## Minimum direct gap and mean nearest-neighbour distance across films that contain aluminium

The table lists the minimum direct gap and mean nearest-neighbour distance of 14 films that contain aluminium, calculated with LDA in GPAW 26.7.0.

| crystal | crystal structure | film | minimum direct gap (eV) | mean nearest-neighbour distance (Å) |
|---|---|---|---|---|
| AlN(10-10) | wurtzite | 10.7 Å | 2.8 | 1.8300 |
| AlInAsP(11-20) | R3m | 4.0 Å | 1.9 | 2.3706 |
| Al2In2As3P(010) | Cm | 4.1 Å | 1.9 | 2.3959 |
| AlP(11-20) | wurtzite | 7.7 Å | 1.8 | 2.3104 |
| AlInSbN(11-20) | R3m | 3.8 Å | 1.7 | 2.0547 |
| AlAs(10-10) | wurtzite | 10.3 Å | 1.6 | 2.4035 |
| Ga3AlAs4(010) | Cm | 7.9 Å | 1.6 | 2.4108 |
| Al2GaAsP2(11-20) | P3m1 | 7.8 Å | 1.4 | 2.3427 |
| InAlN2(110) | I-42d | 9.9 Å | 1.3 | 1.9060 |
| Al3As2P(100) | I-4m2 | 9.9 Å | 1.1 | 2.3793 |
| AlIn2Sb3(11-20) | P3m1 | 9.0 Å | 1.1 | 2.7026 |
| Al2SbAs(11-20) | R3m | 10.4 Å | 1.0 | 2.4781 |
| AlIn2SbAs2(100) | Imm2 | 8.5 Å | 0.9 | 2.5471 |
| AlGaInAs3(11-20) | P3m1 | 6.1 Å | 0.6 | 2.4571 |

- The minimum direct gap is largest for AlN(10-10) (2.8 eV) and smallest for AlGaInAs3(11-20) (0.6 eV).
- The minimum direct gap tends to be smaller where the mean nearest-neighbour distance is larger.
- One exception: Al2In2As3P(010) has a larger mean nearest-neighbour distance than InAlN2(110) (2.3959 Å against 1.9060 Å), while its minimum direct gap is larger (1.9 eV against 1.3 eV).
- The 3 crystals that contain nitrogen have a mean minimum direct gap of 1.9 eV, the others one of 1.4 eV.